This table holds calculated distance to the site's neighbours, maximum atomic spin moment, maximum gap near the Fermi level and change in volume per atom for 12 phosphorus-doped crystals that contain oxygen. The calculations used PBEsol and were run in the unnamed code.

```
crystal     crystal structure                     defect  mean distance to neighbours (Å)  max. spin moment of an atom (μB)  max. gap near the Fermi level (eV)  change in volume (%)
AlHO2                    Pa-3  P-doped, cell of 32 atoms                           1.7293                              0.16                               2.252                 12.16
TiO2                     Pbcn  P-doped, cell of 24 atoms                           2.2123                              0.23                               0.932                  8.75
Al2O3                    R-3c  P-doped, cell of 40 atoms                           2.1936                              0.29                               2.682                  4.90
BeO                  P4_2/mnm  P-doped, cell of 32 atoms                           2.0038                              0.29                               3.538                  6.58
HfSiO4                  P-6m2  P-doped, cell of 36 atoms                           2.2193                              0.32                               2.474                 -3.30
LiNbO3                    R3c  P-doped, cell of 40 atoms                           2.4239                              0.39                               1.085                  4.02
CsIO3                     R3m  P-doped, cell of 45 atoms                           2.3700                              0.39                               1.275                  3.74
Ba3MoO6                  C2/m  P-doped, cell of 30 atoms                           2.5636                              0.46                               0.684                  4.16
Y2O3                    P-3m1  P-doped, cell of 45 atoms                           2.7019                              0.50                               2.481                  2.97
LaSc2RuO6                  R3  P-doped, cell of 40 atoms                           2.4625                              0.69                               0.898                  3.39
Ni2SiO4                spinel  P-doped, cell of 56 atoms                           1.5636                              1.56                               0.613                  0.17
BaNi2As2O8                R-3  P-doped, cell of 52 atoms                           1.5599                              1.57                               1.038                 -0.91
```

The largest maximum atomic spin moment is found for P-doped BaNi2As2O8, with 1.57 μB. The smallest is found for P-doped AlHO2, with 0.16 μB. A larger change in volume per atom tends to go with a smaller maximum atomic spin moment. This is a tendency, not a strict rule. An exception: P-doped LaSc2RuO6 has a larger change in volume per atom than P-doped HfSiO4 (3.39 % against -3.30 %), yet its maximum atomic spin moment of 0.69 μB is larger than the 0.32 μB of P-doped HfSiO4.